The following table collects volume per atom and density for 7 crystals of space group C2/m that contain oxygen. These are calculated values, obtained with CHGNet 0.3.0 using the chgnet package. We should keep in mind that the mean atomic mass is taken from the formula. It is not a calculated result.

```
crystal     mean atomic mass (u)  volume per atom (Å³)  density (g/cm³)
Mn2P2O7                       26                  11.9             3.60
TiSi3O8                       22                   8.6             4.17
ZrSi3O8                       25                   9.2             4.58
Al3WMo2O12                    36                  10.5             5.68
HfSi3O8                       33                   9.1             5.96
In2O3                         56                  13.8             6.69
TaNb3O8                       49                  12.1             6.70
```

- Crystals with a higher mean atomic mass tend to have a larger volume per atom as well.
- An exception is Al3WMo2O12. Its mean atomic mass (36 u) is higher than that of Mn2P2O7 (26 u), while its volume per atom (10.5 Å³) is smaller than that of Mn2P2O7 (11.9 Å³).
- Among the crystals, 3 contain silicon. Their mean volume per atom is 9.0 Å³, against 12.1 Å³ for the other crystals.
- Among the crystals in the table, In2O3 has the largest volume per atom (13.8 Å³), and TiSi3O8 has the smallest volume per atom (8.6 Å³).